The table below lists the lattice parameter a, density and density of states near the Fermi level of 7 crystals of the CsCl type, which we calculate with PBE+SOC in VASP. Unlike the other values, the mean atomic mass follows from the formula and requires no calculation.

```
crystal   a (Å)  density (g/cm³)  mean atomic mass (u)  DOS within 0.2 eV of the Fermi level (states/eV per atom)
AlCo     2.8516            6.152                    43                                                       0.45
AlCu     2.9948            5.597                    45                                                       0.35
AlRh     3.0017            7.974                    65                                                       0.29
ScRu     3.2141            7.303                    73                                                       0.98
TiRu     3.0808            8.458                    74                                                       0.27
ZrRu     3.2703            9.130                    96                                                       0.31
HfRu     3.2424           13.618                   140                                                       0.22
```

ScRu has the highest density of states near the Fermi level in the table, 0.98 states/eV per atom, and HfRu has the lowest, 0.22 states/eV per atom. Where the density of states near the Fermi level is higher, the density is mostly lower. The tendency does not hold for ScRu and AlCu. With 0.98 states/eV per atom against 0.35 states/eV per atom, ScRu has the higher density of states near the Fermi level, yet its density is higher: 7.303 g/cm³ against 5.597 g/cm³.